# Crystals that contain scandium: density and mean nearest-neighbour distance

We calculated density and mean nearest-neighbour distance for 15 crystals that contain scandium. The method was PET-OMat-S+D3(BJ). The program was UPET. The results are listed below. The mean atomic mass is not a result of the calculations. It follows from the formula.

```
crystal,structure,density (g/cm³),mean atomic mass (u),mean nearest-neighbour distance (Å)
Y2ScInN4,I4/mmm,6.15,49,2.3149
Y2Sc3Al3N8,Cm,4.68,32,2.0723
YScAlInN4,Pmm2,5.81,41,2.2187
ScInSiGeO7,P1,4.53,34,1.7633
ScAlO3,C2/m,3.52,24,1.8320
ScIn3N4,Cm,6.01,56,2.1348
Sc5AlN6,P31m,3.65,28,2.0495
ScBiO3,P6_3/mmc,6.51,60,2.2450
Sc2AlInN4,C2/m,5.50,36,2.1562
Y2Sc2AlN5,R3m,5.11,36,2.2529
ScGaO3,P6_3/mmc,4.83,33,1.9810
ScAlN2,Cmmm,3.25,25,1.9385
Y2Sc3N5,I4/mmm,5.05,38,2.2626
YScGa2N4,P4mm,5.96,41,2.0433
Sc3GaInN5,I4mm,5.73,39,2.1728
```

Where the density is higher, the mean nearest-neighbour distance is usually larger too. ScIn3N4 and Y2Sc3N5 are one exception to this. The density of ScIn3N4 is higher (6.01 g/cm³ against 5.05 g/cm³). Its mean nearest-neighbour distance is smaller (2.1348 Å against 2.2626 Å). The mean nearest-neighbour distance ranges from 1.7633 Å for ScInSiGeO7 to 2.3149 Å for Y2ScInN4.